## Phosphorus vacancies: defect formation energy and maximum shift of a host atom

This entry collects the defect formation energy and maximum shift of a host atom of 8 phosphorus vacancies. All values come from PET-OMat-S calculations run in UPET.

| crystal | crystal structure | defect | defect formation energy (eV) | max. shift of a host atom (Å) |
|---|---|---|---|---|
| MgCdPI | P3m1 | P vacancy, −1% biaxial strain in the (0001) plane, cell of 35 atoms | 1.3 | 0.8 |
| GaP | C2/m | P vacancy, −1% biaxial strain in the (11-20) plane, cell of 35 atoms | 1.5 | 0.6 |
| Ga4InP5 | R3m | P vacancy (site 5 of 5), cell of 29 atoms | 2.9 | 0.6 |
| Al5B2P7 | Imm2 | P vacancy (next to 2 B), cell of 27 atoms | 3.8 | 0.5 |
| RuP4 | P-1 | P vacancy (site 2 of 6), cell of 29 atoms | 2.8 | 0.2 |
| In2AsP | P-4m2 | P vacancy, cell of 31 atoms | 2.1 | 0.1 |
| ScP | rock salt | P vacancy, cell of 31 atoms | -0.3 | 0.1 |
| Rh2P | antifluorite | P vacancy, cell of 23 atoms | 2.7 | 0.0 |

No crystal here exceeds the P vacancy in Al5B2P7 in defect formation energy, and none falls below the P vacancy in ScP, whose value of -0.3 eV compares with 3.8 eV for the P vacancy in Al5B2P7. Across these crystals, knowing the maximum shift of a host atom says little about the defect formation energy.